Calculated degree of spin polarisation near the Fermi level and maximum atomic spin moment of crystals of three elements

This table gathers degree of spin polarisation near the Fermi level and maximum atomic spin moment for 17 crystals of three elements. All of them came from r2SCAN+rVV10 calculations run in VASP. Before these calculations, the crystal structures had been relaxed with PBE.

```
crystal,structure,degree of spin polarisation (%),max. spin moment of an atom (μB)
MnZnNi2,Pmmm,0.7,3.7
PdRuSi,P-62m,3.9,0.5
TiCrN2,P3m1,6.3,2.7
MnCrB8,C2/m,6.4,0.8
ZrNbMn,Imma,8.2,2.3
MgFe2B2,I4/mmm,11.7,1.7
Ru6SiGe,P4/mmm,14.4,1.0
LaRu3Sn2,P6/mmm,31.6,0.6
AlFeNi6,P4/mmm,52.8,3.2
MnNiSb,half-Heusler,54.6,4.0
Co7SiGe,P3m1,55.7,1.9
Fe2PdPt,I4/mmm,57.8,3.3
SrRuO3,cubic perovskite,58.5,1.6
AlCoAg2,Heusler,78.4,1.7
MnZnO2,I4_1/amd,83.5,4.5
Li2DyIn,Heusler,88.3,4.5
CsCuCl3,P6_3/mmc,100.0,0.6
```

The maximum atomic spin moments did not follow the degrees of spin polarisation near the Fermi level in any evident way. The highest degree of spin polarisation near the Fermi level belonged to CsCuCl3 (100.0 %), the lowest to MnZnNi2 (0.7 %).